### Work function and density of states near the Fermi level in films with (100) faces

Values of work function and density of states near the Fermi level are given for 19 films with (100) faces. All were obtained from PBE calculations performed with SIESTA. These calculations used structures relaxed in advance with PBEsol.

| crystal | crystal structure | film | work function (eV) | DOS within 0.2 eV of the Fermi level (states/eV per atom) |
|---|---|---|---|---|
| NbVN2(100) | Imm2 | 5.7 Å | 3.66 | 0.8 |
| Cu3Sn(100) | Pmmn | 6.4 Å | 4.45 | 0.4 |
| Zr3Ga2(100) | P4/mbm | 10.9 Å | 3.23 | 1.2 |
| Fe4Ni(100) | C2/m | 5.7 Å | 3.74 | 1.0 |
| TaNb(100) | Cmmm | 4.9 Å | 3.00 | 0.8 |
| Ni3Ru(100) | Pmmn | 6.2 Å | 4.85 | 1.9 |
| Ag2Pd(100) | C2/m | 6.9 Å | 4.69 | 0.4 |
| CoAgIr(100) | Imm2 | 4.0 Å | 3.84 | 1.6 |
| NiPdSiGe(100) | Pmn2_1 | 3.4 Å | 4.49 | 0.5 |
| PtSi(100) | Pnma | 8.4 Å | 4.90 | 0.3 |
| Hf3C2N(100) | C2/m | 20.5 Å | 2.82 | 0.2 |
| TiGa3(100) | I4/mmm | 5.6 Å | 4.09 | 0.8 |
| WMoSi4(100) | C2/m | 15.6 Å | 4.40 | 0.3 |
| ZrNiSi2(100) | Pmn2_1 | 5.8 Å | 3.93 | 0.6 |
| Nb4CN2(100) | I-4m2 | 10.9 Å | 3.11 | 0.5 |
| V2CoRhGe2(100) | Pmn2_1 | 7.4 Å | 4.41 | 1.0 |
| ZrTiSi3Ge(100) | C2 | 6.5 Å | 3.82 | 0.6 |
| CoNiIrSi6(100) | Imm2 | 7.6 Å | 4.81 | 0.4 |
| NbGa3(100) | I4/mmm | 7.5 Å | 4.20 | 0.5 |

The work function does not vary in any consistent way with the density of states near the Fermi level among these crystals. The work function is largest for PtSi(100), at 4.90 eV, and smallest for Hf3C2N(100), at 2.82 eV.